# Calculated values: c-axis product of resistivity and mean free path, Drude plasma energy and density of states near the Fermi level of crystals of space group P4/nmm

We calculated the c-axis product of resistivity and mean free path, Drude plasma energy and density of states near the Fermi level of 10 crystals of space group P4/nmm with PBEsol in the unnamed plane-wave code. The table collects the results. The column of mean atomic mass comes from the formula, not from the calculations.

| crystal | c-axis product of resistivity and mean free path (×10⁻¹⁶ Ω m²) | Drude plasma energy (eV) | mean atomic mass (u) | DOS within 0.2 eV of the Fermi level (states/eV per atom) |
|---|---|---|---|---|
| TaAu | 17.64 | 4.365 | 188.96 | 0.98 |
| AgPt | 17.13 | 6.023 | 151.48 | 0.87 |
| ZrAu | 16.65 | 4.553 | 144.10 | 0.52 |
| NiPtGe | 35.68 | 3.471 | 108.80 | 0.16 |
| ZrAg | 15.40 | 4.591 | 99.55 | 0.56 |
| ZrCu | 13.39 | 5.021 | 77.39 | 0.59 |
| Ti2Pd | 25.85 | 3.679 | 67.38 | 1.40 |
| NbSiC | 4.08 | 8.190 | 44.33 | 0.46 |
| TiAl | 11.64 | 4.474 | 37.42 | 0.94 |
| LiAlSi | 122.52 | 2.321 | 20.67 | 0.17 |

The Drude plasma energy ranges from 2.321 eV for LiAlSi to 8.190 eV for NbSiC. In general, the c-axis product of resistivity and mean free path is smaller for crystals whose Drude plasma energy is higher. Compared with TiAl, AgPt has the higher Drude plasma energy (6.023 eV against 4.474 eV), yet its c-axis product of resistivity and mean free path is larger, at 17.13 ×10⁻¹⁶ Ω m² against 11.64 ×10⁻¹⁶ Ω m². The Drude plasma energy drops at each step along ZrCu 5.021 eV, ZrAg 4.591 eV, ZrAu 4.553 eV, in which one element moves down its group.